Mean nearest-neighbour distance, formation energy and density across crystals of space group C2/m that contain tellurium

Calculations with PBE+D3(BJ), run in VASP, supply the mean nearest-neighbour distance, formation energy and density of the 9 crystals of space group C2/m that contain tellurium in the table.

```
crystal,mean nearest-neighbour distance (Å),formation energy (eV/atom),density (g/cm³)
AsPTe3,2.69,0.05,6.19
As2Te2Se,2.62,0.00,6.28
As2Te3,2.75,-0.01,6.45
Sb6Te8S,2.99,-0.14,6.46
GaSbTe2Se,2.83,-0.19,6.42
Bi2Sb4Te7Se2,3.01,-0.20,6.98
PtSn3Te8,2.90,-0.21,7.64
Bi2Sb2Te3Se3,2.90,-0.25,7.13
HfPtTe4,2.76,-0.46,8.94
```

Crystals with a higher formation energy tend to have a lower density. Compare As2Te3 with GaSbTe2Se: the formation energy of As2Te3, -0.01 eV/atom, exceeds that of GaSbTe2Se, -0.19 eV/atom, yet the density of As2Te3, 6.45 g/cm³, is higher than the 6.42 g/cm³ of GaSbTe2Se. Of all entries, AsPTe3 shows the highest formation energy (0.05 eV/atom), while HfPtTe4 shows the lowest (-0.46 eV/atom).